Crystals of three elements, calculated minimum direct gaps

Below are minimum direct gaps for 9 crystals of three elements. These are calculated values, obtained with HSE06@PBE in GPAW. The geometries used here come from a prior PBEsol relaxation. Mean atomic mass comes from the chemical formula, not from the calculations.

```
crystal  structure  minimum direct gap (eV)  mean atomic mass (u)
BeSiN2      Pna2_1                    6.681                    16
AlSbO4      P3_221                    4.556                    35
NaAgCl2        R3m                    3.540                    50
AlInP2      Pmn2_1                    2.294                    51
Cd2TeSe     Pmc2_1                    1.346                   108
MgZn2O3      P-3m1                    3.751                    34
Al7BN8          Pm                    5.656                    19
K2ZnH4      I4/mmm                    3.766                    21
KNbO3          R-3                    6.094                    36
```

BeSiN2 has the largest minimum direct gap in the table, at 6.681 eV. Cd2TeSe has the smallest, at 1.346 eV. Where the mean atomic mass is higher, the minimum direct gap is mostly smaller. KNbO3 and K2ZnH4 go against this tendency. KNbO3 has the higher mean atomic mass of the two (36 u against 21 u). Yet its minimum direct gap is larger: 6.094 eV against 3.766 eV.